## Crystals of space group C2/m compared by longitudinal speed of sound and linear thermal expansion coefficient at 300 K

For 11 crystals of space group C2/m we give the longitudinal speed of sound and linear thermal expansion coefficient at 300 K. All values were computed with PBEsol using VASP 6.6.1.

\begin{tabular}{lrr}
\hline
crystal & longitudinal speed of sound (km/s) & linear thermal expansion at 300 K (×10⁻⁶/K) \\
\hline
In2Si2O7 & 7.03 & 2.2 \\
TiO2 & 8.66 & 3.4 \\
AlCu3Rh2O6 & 6.27 & 4.6 \\
TaP2 & 6.25 & 5.0 \\
Ga2InCu3O6 & 5.95 & 5.8 \\
CaMg2C3N6 & 7.26 & 10.7 \\
NaLi2Co3O6 & 7.39 & 12.0 \\
SrCaMg4Sb4 & 4.35 & 13.8 \\
Na2LiRh3O6 & 5.92 & 15.2 \\
K3LaY2Te6 & 3.32 & 18.2 \\
Ca6As2PI3 & 4.11 & 19.4 \\
\hline
\end{tabular}

Where the longitudinal speed of sound is higher, the linear thermal expansion coefficient at 300 K is mostly smaller. NaLi2Co3O6 and AlCu3Rh2O6 go against this: NaLi2Co3O6 has the higher longitudinal speed of sound (7.39 km/s against 6.27 km/s), yet its linear thermal expansion coefficient at 300 K is larger (12.0 ×10⁻⁶/K against 4.6 ×10⁻⁶/K). The tendency also fails for CaMg2C3N6 and TaP2. Although CaMg2C3N6 has the higher longitudinal speed of sound of the two (7.26 km/s, against 6.25 km/s for TaP2), its linear thermal expansion coefficient at 300 K is larger: 10.7 ×10⁻⁶/K as opposed to 5.0 ×10⁻⁶/K.

Calculations of this sort leave open whether all these crystals can be made. Some have so far existed only on paper.